Table of density and maximum zone-centre phonon frequency without LO shift for crystals that contain lanthanum

We calculated the density and maximum zone-centre phonon frequency without LO shift of 11 crystals that contain lanthanum with PBEsol. The calculations were run in VASP, and the results are collected in the table below.

| crystal | structure | density (g/cm³) | max. phonon at Γ, no LO shift (cm⁻¹) |
|---|---|---|---|
| LaNbSi2O8 | I-4m2 | 4.883 | 1031.2 |
| LaAgW2O8 | C2/m | 7.545 | 917.6 |
| LaLuO3 | I4/mcm | 8.525 | 769.7 |
| LaAuO3 | cubic perovskite | 9.231 | 695.7 |
| LaSO | Cmce | 5.491 | 502.2 |
| LaRu2Si2 | I4/mmm | 7.597 | 398.5 |
| LaAlSe3 | I-4m2 | 4.603 | 358.1 |
| LaAlSe3 | cubic perovskite | 5.757 | 321.5 |
| CsLaS2 | R-3m | 4.425 | 238.9 |
| LaZn5 | P6/mmm | 7.400 | 219.3 |
| LaPb2 | P6/mmm | 10.018 | 90.7 |

The maximum zone-centre phonon frequency without LO shift ranges from 90.7 cm⁻¹ for LaPb2 to 1031.2 cm⁻¹ for LaNbSi2O8. For these crystals the maximum zone-centre phonon frequency without LO shift and the density appear unrelated, at least in any way that is clear from the table. A mean maximum zone-centre phonon frequency without LO shift of 783.3 cm⁻¹ is found for the 5 crystals that contain oxygen, against 271.2 cm⁻¹ for all other crystals in the table.